Formation energy, volume per atom and net spin moment per atom computed for a set of crystals of space group P-6m2

The formation energy, volume per atom and net spin moment per atom of 12 crystals of space group P-6m2 were computed at the PBE+D3(BJ) level with GPAW 26.7.0. The table below collects the results.

```
crystal    formation energy (eV/atom)  volume per atom (Å³)  net moment per atom (μB)
VWTe2S2                         -0.56                 20.07                     0.154
Ti2ReWS8                        -0.99                 17.65                     0.040
VWMo2S8                         -1.00                 17.10                     0.066
ReTeSe                           0.06                 21.45                     0.103
VMoS4                           -1.01                 16.90                     0.127
ReW2MoSe8                       -0.47                 19.62                     0.030
NbReS4                          -0.82                 17.68                     0.037
NbReMo2S8                       -0.90                 17.53                     0.034
ReW3S8                          -0.82                 17.26                     0.035
VSbS4                           -0.42                 19.23                     0.132
ReTeS                           -0.08                 19.94                     0.071
TaReSe4                         -0.48                 20.27                     0.061
```

As a tendency, the volume per atom was larger for crystals with a higher formation energy. Against this tendency, the volume per atom of VSbS4 (19.23 Å³) was smaller than that of VWTe2S2 (20.07 Å³), even though its formation energy was higher (-0.42 eV/atom against -0.56 eV/atom).

The calculated volume per atom was largest for ReTeSe (21.45 Å³) and smallest for VMoS4 (16.90 Å³). Of the entries, 3 contain tellurium. Their mean volume per atom was 20.49 Å³, compared with 18.14 Å³ for the others. Calculations of this kind did not show whether all of these crystals can be made, and some exist only on paper.